**Calculated band gap and volume per atom of crystals that contain selenium**

For 6 crystals that contain selenium, the band gap and volume per atom were computed with r2SCAN+D3(BJ) in VASP 6.6.1, and the results appear in the table.

```
crystal,structure,band gap (eV),volume per atom (Å³)
Mg6Te5Se,P31m,3.074,31.8
Mg3CdSe2S2,Cmm2,2.806,24.6
ZrHf2Te2Se2S2,C2,0.478,26.9
NbMoSe2S2,Pm,0.000,19.6
TiWSe2S2,P-6m2,0.000,19.8
HfTiTeSe2S,P3m1,0.000,24.2
```

The volume per atom ranged from 19.6 Å³ for NbMoSe2S2 to 31.8 Å³ for Mg6Te5Se. Crystals with a larger volume per atom mostly had a larger band gap as well. The tendency did not hold for ZrHf2Te2Se2S2 and Mg3CdSe2S2. Although ZrHf2Te2Se2S2 had the larger volume per atom, 26.9 Å³ against 24.6 Å³, its band gap was smaller (0.478 eV against 2.806 eV). Similar volumes per atom did not mean similar band gaps: Mg3CdSe2S2 and HfTiTeSe2S had 24.6 Å³ and 24.2 Å³, but 2.806 eV and 0.000 eV. Averaged over the 3 crystals that contain tellurium, the volume per atom came to 27.6 Å³. For the others it was 21.3 Å³.